# Point defects in crystals that contain molybdenum: maximum shift of a host atom and outward shift of the neighbours

For 15 point defects in crystals that contain molybdenum, the table gives the maximum shift of a host atom and outward shift of the neighbours as calculated in the unnamed plane-wave code at the PBE+D3(BJ) level.

| crystal | crystal structure | defect | max. shift of a host atom (Å) | mean outward shift of neighbours (Å) |
|---|---|---|---|---|
| ZrMoS4 | P-6m2 | S-on-Mo antisite, cell of 54 atoms | 0.20 | 0.117 |
| WMo3Se3S5 | Cm | Se-on-S antisite (site 4 of 5), cell of 24 atoms | 0.03 | 0.025 |
| TaMoSe4 | P-6m2 | Se-on-Mo antisite, cell of 24 atoms | 0.16 | 0.099 |
| W2Mo2TeSe7 | P3m1 | W vacancy (site 2 of 2), cell of 35 atoms | 0.05 | −0.013 |
| Mo2TeSe3 | P3m1 | Se vacancy (site 1 of 3), cell of 23 atoms | 0.05 | −0.036 |
| VMoTe2S2 | P3m1 | Mo-on-V antisite, cell of 24 atoms | 0.05 | 0.047 |
| W2Mo2Te7Se | Pm | Te-on-W antisite (next to 2 Mo and 6 Te), cell of 24 atoms | 0.57 | 0.215 |
| ReW2MoS8 | Pmm2 | W vacancy (site 1 of 2), cell of 23 atoms | 0.09 | −0.023 |
| Mo2SeS3 | P3m1 | S-on-Mo antisite (next to 6 S), cell of 24 atoms | 0.14 | 0.036 |
| TaMoSe2S2 | P-6m2 | Se-on-Ta antisite, cell of 24 atoms | 0.13 | 0.108 |
| Mo4TeSe7 | P3m1 | Se vacancy (site 3 of 7), cell of 47 atoms | 0.05 | −0.043 |
| VMoTeS3 | P3m1 | Te-on-S antisite (site 3 of 3), cell of 24 atoms | 0.11 | 0.110 |
| NbWMo2S8 | Cm | Nb-on-Mo antisite (site 1 of 2), cell of 24 atoms | 0.05 | 0.034 |
| WMoTe4 | P2_1/m | Te vacancy (site 4 of 4), cell of 23 atoms | 0.14 | 0.094 |
| WMo3Se8 | P-6m2 | Se vacancy (site 4 of 4), cell of 47 atoms | 0.06 | −0.050 |

Crystals with a larger outward shift of the neighbours mostly have a larger maximum shift of a host atom as well. The tendency does not hold for the Se-on-S antisite in WMo3Se3S5 and the Se vacancy in WMo3Se8. Although the Se-on-S antisite in WMo3Se3S5 has a larger outward shift of the neighbours (0.025 Å against −0.050 Å), its maximum shift of a host atom of 0.03 Å is smaller than the 0.06 Å of the Se vacancy in WMo3Se8.